The table lists 12 crystals that contain indium with their Young's modulus, Grüneisen parameter, transverse speed of sound and maximum zone-centre phonon frequency without LO shift. All values come from PBEsol calculations run in VASP.

```
crystal,structure,Young's modulus (GPa),Grüneisen parameter at 300 K,transverse speed of sound (km/s),"max. phonon at Γ, no LO shift (cm⁻¹)"
ScAlIn2N4,R-3m,294.27,2.038,4.196,633.5
Al2GaInP4,P-42m,109.21,0.502,3.499,422.7
GaInO2,R-3m,191.01,1.492,3.244,615.9
ScInN2,P-4m2,119.96,0.635,2.900,588.1
Ga3InAs4,P-4m2,92.47,0.732,2.612,262.3
InP,zinc blende,83.57,0.597,2.606,295.5
TiInCu2,Heusler,138.62,1.959,2.519,218.5
In2AsP,I-42d,75.40,0.544,2.367,315.4
InCuSe2,I-42d,60.29,0.763,1.972,210.6
YInPd2,Heusler,94.26,2.502,1.932,174.8
LuInPd2,Heusler,109.30,2.383,1.870,140.7
ZnIn2Te4,I-4,41.81,0.649,1.685,182.4
```

ScAlIn2N4 has the highest maximum zone-centre phonon frequency without LO shift here, 633.5 cm⁻¹. LuInPd2 has the lowest, 140.7 cm⁻¹. The maximum zone-centre phonon frequency without LO shift and the transverse speed of sound tend to move together. A higher maximum zone-centre phonon frequency without LO shift usually comes with a higher transverse speed of sound. There can be exceptions. Not every pair follows this. For In2AsP, the maximum zone-centre phonon frequency without LO shift is 315.4 cm⁻¹, above the 262.3 cm⁻¹ of Ga3InAs4. But the transverse speed of sound of In2AsP is 2.367 km/s, which is lower than the 2.612 km/s of Ga3InAs4.